## Results for crystals that contain arsenic: Fermi velocity and density of states near the Fermi level

We calculated the Fermi velocity and density of states near the Fermi level of 8 crystals that contain arsenic with PBEsol, using Elk. The values are collected below. Before these calculations, all structures had been relaxed with r2SCAN. The mean atomic mass is not a calculated result. It follows from the formula.

```
crystal	structure	mean Fermi velocity (×10⁵ m/s)	DOS within 0.2 eV of the Fermi level (states/eV per atom)	mean atomic mass (u)
MoAs	I4_1md	3.29	0.7	85
WAs	I4_1md	3.98	0.7	129
TaAs	P6_3/mmc	4.81	0.5	128
AlAs	rock salt	7.45	0.4	51
GaAs	NiAs type	8.12	0.4	72
TlAs2	P6/mmm	9.84	0.5	118
GeAs	rock salt	14.35	0.4	74
SnAs	rock salt	14.57	0.3	97
```

The Fermi velocity and the density of states near the Fermi level tend to move in opposite directions: where the Fermi velocity is higher, the density of states near the Fermi level is usually lower. An exception appears with TlAs2, whose Fermi velocity of 9.84 ×10⁵ m/s exceeds that of AlAs (7.45 ×10⁵ m/s). Its density of states near the Fermi level, 0.5 states/eV per atom, is nevertheless higher than that of AlAs, 0.4 states/eV per atom.